HSE06@PBE calculations in GPAW gave the electron affinity and band gap listed here for 10 films with (100) faces. Relaxation of the structures had been done with PBEsol, ahead of the calculations listed here.

| crystal | crystal structure | film | electron affinity (eV) | band gap (eV) |
|---|---|---|---|---|
| Si5Ge(100) | I-4m2 | 7.8 Å, H-capped | 3.19 | 1.883 |
| Ga2InN3(100) | Cmc2_1 | 14.9 Å | 4.58 | 2.277 |
| Al3In2AsP4(100) | Imm2 | 4.0 Å | 3.44 | 2.745 |
| GeO2(100) | P4_2/mnm | 8.8 Å | 6.00 | 3.873 |
| Ga2O3(100) | C2/m | 17.9 Å | 4.41 | 3.981 |
| SiGeN2O(100) | P2_1 | 9.6 Å | 3.33 | 4.406 |
| CsSrBr3(100) | Pnma | 4.2 Å | 2.10 | 4.875 |
| Al2B3N5(100) | C2 | 12.5 Å | 1.56 | 4.965 |
| HfO2(100) | rutile | 12.0 Å | 3.02 | 5.930 |
| MgF2(100) | rutile | 4.6 Å | 2.59 | 8.671 |

At the top of the range in electron affinity stood GeO2(100) with 6.00 eV, and at the bottom Al2B3N5(100) with 1.56 eV. Where the electron affinity was larger, the band gap was mostly smaller. GeO2(100) and Si5Ge(100) did not fit the tendency. GeO2(100) had the larger electron affinity, 6.00 eV against 3.19 eV, and still the larger band gap, 3.873 eV against 1.883 eV. Of the crystals listed, 4 contain oxygen. Their mean electron affinity was 4.19 eV, that of the others 2.91 eV.